Calculated mean nearest-neighbour distance and density of states near the Fermi level of crystals that contain tin

For 7 crystals that contain tin, the mean nearest-neighbour distance and density of states near the Fermi level were computed with r2SCAN using GPAW, and the results are given in the table.

```
crystal     structure  mean nearest-neighbour distance (Å)  DOS within 0.2 eV of the Fermi level (states/eV per atom)
LiPdSn2       Heusler                               2.9167                                                      0.436
LiScAuSn        F-43m                               2.8880                                                      0.496
HgSnTeS        P4/mmm                               2.8488                                                      0.225
CuAg2Sn          P3m1                               2.7403                                                      0.341
Li4NiHg2Sn        R3m                               2.6485                                                      0.324
Si3Ge3SnC          Pm                               2.2106                                                      0.118
BaAl2SnO6      P4/mmm                               2.0100                                                      0.135
```

The highest density of states near the Fermi level belongs to LiScAuSn (0.496 states/eV per atom), the lowest to Si3Ge3SnC (0.118 states/eV per atom). A larger mean nearest-neighbour distance tends to go with a higher density of states near the Fermi level, although the relation is not strict.

The tendency does not hold for LiPdSn2 and LiScAuSn: LiPdSn2 has the larger mean nearest-neighbour distance of the two, 2.9167 Å against 2.8880 Å, but its density of states near the Fermi level, 0.436 states/eV per atom, is lower than that of LiScAuSn, 0.496 states/eV per atom. Averaged over the 3 crystals that contain lithium, the density of states near the Fermi level is 0.419 states/eV per atom. The remaining crystals give a mean of 0.205 states/eV per atom.